Mean nearest-neighbour distance, surface energy and work function computed for films with (100) faces

What follows is a table of mean nearest-neighbour distance, surface energy and work function for 16 films with (100) faces, computed with LDA in VASP.

```
crystal        crystal structure    film  mean nearest-neighbour distance (Å)  surface energy (J/m²)  work function (eV)
FeCoNi(100)                 C2/m  17.8 Å                                2.390                    2.5                 5.4
PdPtSiGe(100)             Pmn2_1   7.2 Å                                2.391                    1.6                 5.0
Zr6CN5(100)                 C2/m   9.7 Å                                2.198                    2.9                 2.9
ZnAl4Pt(100)                I422   9.2 Å                                2.504                    1.3                 4.3
CaBe2Ge2(100)             P4/nmm   5.9 Å                                2.432                    1.2                 4.4
WP(100)                     Pnma   8.5 Å                                2.425                    2.6                 5.2
Ag3Sn(100)                  Pmmn   9.5 Å                                2.866                    0.8                 4.8
Cu3Sn(100)                  Pmmn   6.3 Å                                2.567                    1.2                 4.9
LuNi2B2C(100)             I4/mmm   3.4 Å                                1.779                    2.6                 4.8
Ag2PdSn(100)                Pmmn   9.2 Å                                2.740                    1.1                 4.9
VO2(100)                  rutile  11.3 Å                                1.827                    1.0                 6.0
LiAg3(100)                I4/mmm   3.9 Å                                2.704                    1.1                 4.4
CoRh(100)                   Pmmn   7.8 Å                                2.422                    3.1                 4.9
Ti3MoN2(100)                Imm2   4.1 Å                                2.018                    2.2                 3.7
PdPt(100)                 P4/nmm   4.1 Å                                2.619                    2.4                 5.4
Rb2PdTe2(100)               Immm   7.9 Å                                2.883                    0.7                 3.1
```

There is no clear pattern linking the work function to the mean nearest-neighbour distance in these data. VO2(100) has the largest work function in the table, at 6.0 eV. The smallest work function belongs to Zr6CN5(100), at 2.9 eV.